**Crystals that contain magnesium: density of states near the Fermi level and density**

The density of states near the Fermi level and density shown here for 10 crystals that contain magnesium are calculated values. GPAW 26.7.0 was used, with MS2 as the method.

<table>
<tr><th>crystal</th><th>structure</th><th>DOS within 0.2 eV of the Fermi level (states/eV per atom)</th><th>density (g/cm³)</th></tr>
<tr><td>MgCuSn</td><td>half-Heusler</td><td>0.33</td><td>5.9</td></tr>
<tr><td>LaMg</td><td>CsCl type</td><td>0.98</td><td>4.4</td></tr>
<tr><td>MgAg</td><td>CsCl type</td><td>0.29</td><td>6.1</td></tr>
<tr><td>MgCu2Ge</td><td>Heusler</td><td>0.25</td><td>6.7</td></tr>
<tr><td>MgAuSn</td><td>half-Heusler</td><td>0.34</td><td>8.6</td></tr>
<tr><td>Mg2Pb</td><td>antifluorite</td><td>0.10</td><td>5.3</td></tr>
<tr><td>MgAu</td><td>CsCl type</td><td>0.28</td><td>10.6</td></tr>
<tr><td>LiMgSn</td><td>half-Heusler</td><td>0.42</td><td>3.9</td></tr>
<tr><td>MgGa6Pd</td><td>P4/mmm</td><td>0.26</td><td>6.3</td></tr>
<tr><td>MgH2</td><td>fluorite</td><td>0.05</td><td>1.7</td></tr>
</table>

When the density of states near the Fermi level and the density are compared across the table, no consistent relation is found. Among the listed crystals, the density of states near the Fermi level is highest for LaMg, at 0.98 states/eV per atom, and lowest for MgH2, at 0.05 states/eV per atom.